Listed below are 12 films with (110) faces that contain hydrogen together with their band gap and surface energy, as calculated in GPAW at the PBE level.

```
crystal,crystal structure,film,band gap (eV),surface energy (J/m²)
Rb2KScH6(110),Fm-3m,13.0 Å,2.72,0.3
NaLiSiH6(110),F-43m,5.0 Å,2.20,0.3
LuH2(110),fluorite,7.1 Å,0.00,1.2
NiH(110),rock salt,15.8 Å,0.00,1.6
LiCuH2(110),I-42d,4.5 Å,1.67,0.6
LiH(110),rock salt,14.2 Å,2.95,0.8
InHO2(110),Pmn2_1,13.6 Å,1.39,0.8
NaH(110),rock salt,3.4 Å,2.86,0.4
KBH4(110),F-43m,11.9 Å,5.25,0.2
RbNaHI(110),P4mm,6.1 Å,3.19,0.1
Na4H3F(110),P4/mmm,12.0 Å,3.48,0.2
CsH(110),CsCl type,13.6 Å,2.07,0.2
```

The surface energy ranges from 0.1 J/m² for RbNaHI(110) up to 1.6 J/m² for NiH(110). As a general trend, a crystal with a larger band gap tends to have a lower surface energy. The trend does not hold for LiH(110) and CsH(110). Although the band gap of LiH(110) is larger (2.95 eV against 2.07 eV), its surface energy of 0.8 J/m² is higher than the 0.2 J/m² of CsH(110). The 4 crystals that contain sodium have a mean surface energy of 0.2 J/m², the others a mean of 0.7 J/m².